Point defects in crystals that contain silicon: maximum shift of a host atom and outward shift of the neighbours

The table below gives calculated values of the maximum shift of a host atom and outward shift of the neighbours for 13 point defects in crystals that contain silicon. All calculations used PET-OMat-S as implemented in UPET 0.3.1.

| crystal | crystal structure | defect | max. shift of a host atom (Å) | mean outward shift of neighbours (Å) |
|---|---|---|---|---|
| Pt4Si3Ge | Pmn2_1 | Pt vacancy (site 3 of 3), cell of 31 atoms | 0.255 | -0.1 |
| SiGe2Sn | Cm | Si-on-Sn antisite (site 2 of 3), cell of 36 atoms | 0.205 | -0.2 |
| SiGe7 | P-43m | Si vacancy, cell of 31 atoms | 0.282 | -0.3 |
| Pt2Si | I4/mmm | Pt vacancy, cell of 23 atoms | 0.064 | 0.0 |
| TiTaSi4 | F222 | Ti-on-Si antisite (10-fold site), cell of 36 atoms | 0.119 | 0.0 |
| SnGeSiC | P-4m2 | Sn-on-Si antisite, cell of 32 atoms | 0.268 | 0.2 |
| ZrTiSi4 | F222 | Ti-on-Zr antisite, cell of 36 atoms | 0.080 | -0.1 |
| Si4SnC5 | P3m1 | Si-on-C antisite (site 4 of 5), cell of 40 atoms | 0.285 | 0.2 |
| Si3N4 | I-43d | N vacancy, cell of 27 atoms | 0.072 | 0.0 |
| Si5Ge3 | Pmm2 | Si vacancy (next to 2 Ge and 2 Si), +1.5% biaxial strain in the (001) plane, cell of 31 atoms | 0.282 | -0.2 |
| NbSiC2 | P3m1 | Nb vacancy (site 1 of 2), cell of 31 atoms | 0.286 | 0.1 |
| ScTaRu2Si2 | Pmn2_1 | Ta-on-Ru antisite (site 1 of 2), cell of 24 atoms | 0.209 | 0.1 |
| HfV2Si | Heusler | V vacancy, cell of 31 atoms | 0.247 | -0.1 |

The outward shift of the neighbours and the maximum shift of a host atom do not appear to be related in any systematic way here. For the 3 entries that contain carbon, the mean maximum shift of a host atom is 0.280 Å, against 0.181 Å for the others. At 0.286 Å, the maximum shift of a host atom of the Nb vacancy in NbSiC2 is the largest in the table. That of the Pt vacancy in Pt2Si, 0.064 Å, is the smallest.